For 7 crystals that contain germanium, Fermi velocity and density of states near the Fermi level were calculated with WC, using SIESTA. The table gives the results. The crystal structures were relaxed beforehand with PBEsol. No calculation went into the mean atomic mass. It is taken from the formula.

\begin{tabular}{lrrrr}
\hline
crystal & structure & mean atomic mass (u) & mean Fermi velocity (×10⁵ m/s) & DOS within 0.2 eV of the Fermi level (states/eV per atom) \\
\hline
SiGeP2 & Cm & 41 & 13.107 & 0.193 \\
V2SiGe & Pmmm & 51 & 4.102 & 0.700 \\
CoNiSiGe & Pmm2 & 55 & 3.074 & 0.536 \\
Mn3Ge & Cu3Au type & 59 & 1.877 & 1.100 \\
ZrTiSiGe & Pmm2 & 60 & 3.710 & 0.511 \\
MnRh2Ge & Heusler & 83 & 3.905 & 0.499 \\
V2GePb & Pmmm & 95 & 3.378 & 0.898 \\
\hline
\end{tabular}

The density of states near the Fermi level ranges from 0.193 states/eV per atom for SiGeP2 to 1.100 states/eV per atom for Mn3Ge. Sorting by Fermi velocity brings out an inverse trend. A higher Fermi velocity generally means a lower density of states near the Fermi level. Against the trend, V2SiGe has a higher Fermi velocity than ZrTiSiGe, 4.102 ×10⁵ m/s against 3.710 ×10⁵ m/s, and a density of states near the Fermi level that is higher, 0.700 states/eV per atom against 0.511 states/eV per atom. Averaged over the 4 crystals that contain silicon, the density of states near the Fermi level comes to 0.485 states/eV per atom. Over the others it comes to 0.832 states/eV per atom.